A table of minimum direct gap and effective electron mass for crystals of four elements

I ran PBEsol calculations in SIESTA for 13 crystals of four elements, and the table below gives the minimum direct gap and effective electron mass that came out of them. The geometries come from an earlier relaxation with r2SCAN, not from these calculations. The mean atomic mass follows from the formula of each crystal and is not one of the calculated results.

```
crystal            minimum direct gap (eV)  electron mass (mₑ)  mean atomic mass (u)
HfSi2GeO8 (C2)                         4.6               0.638                 36.27
ZrHf2SiO8 (C222)                       3.8               0.738                 50.36
Lu2YSc3O9 (P3m1)                       3.8               1.377                 47.85
LaYAl2O6 (I-42m)                       3.6               0.607                 37.78
HfAl2PbO6 (R32)                        3.1               1.024                 53.56
Ba2HfTiO6 (Amm2)                       3.0               2.245                 59.70
HfSi3Ge2N8 (Pm)                        2.6               0.444                 37.15
LaAl2BiO6 (I-42m)                      2.5               0.291                 49.78
HfNbNO3 (P2_1)                         2.5               1.810                 55.57
Zn2GeSnO6 (R3)                         2.0               0.205                 41.81
Si3Ge2PbN8 (Pm)                        1.6               0.471                 39.20
Ca2HgB2O6 (R-3m)                       1.4               0.360                 36.21
Ti4NiPt3Ge4 (R3m)                      1.2               2.091                 93.83
```

Sorting the table by effective electron mass does not bring the minimum direct gap into any recognisable order. Among the crystals that contain oxygen, of which there are 10, the mean minimum direct gap comes to 3.0 eV. The other crystals have a mean of 1.8 eV. HfSi2GeO8 comes out with the largest minimum direct gap in the table (4.6 eV), and Ti4NiPt3Ge4 with the smallest minimum direct gap (1.2 eV).

Calculations like these leave open whether all of the crystals can be made, and some have so far only been described on paper.